Effective electron mass and band gap in crystals of space group P-4m2

Below are 9 crystals of space group P-4m2. For each, the table gives effective electron mass and band gap, calculated with PBE in CP2K. Each crystal structure was first relaxed with PBEsol, then used in these calculations.

<table>
<tr><th>crystal</th><th>electron mass (mₑ)</th><th>band gap (eV)</th></tr>
<tr><td>NaTiCuN2</td><td>0.86</td><td>1.2</td></tr>
<tr><td>TiGeO4</td><td>0.36</td><td>2.0</td></tr>
<tr><td>Zr3GeO8</td><td>0.35</td><td>1.1</td></tr>
<tr><td>Rb4AlGa3O8</td><td>0.35</td><td>2.9</td></tr>
<tr><td>Zr2HfGeO8</td><td>0.35</td><td>1.1</td></tr>
<tr><td>Ga3InB2P6</td><td>0.30</td><td>0.4</td></tr>
<tr><td>Zr2GeSnO8</td><td>0.28</td><td>1.0</td></tr>
<tr><td>GaBP2</td><td>0.25</td><td>0.4</td></tr>
<tr><td>Ga2AsP</td><td>0.07</td><td>1.1</td></tr>
</table>

Group the crystals by whether they contain phosphorus. There are 3 that do, with a mean band gap of 0.6 eV. The others have a mean of 1.6 eV. There is a tendency here. Crystals with a larger band gap mostly show a larger effective electron mass too. One exception is Ga2AsP compared with Ga3InB2P6. The band gap of Ga2AsP is larger (1.1 eV against 0.4 eV). Its effective electron mass, 0.07 mₑ, is still smaller than the 0.30 mₑ of Ga3InB2P6.

Keep in mind that PBE band gaps usually come out smaller than measured band gaps.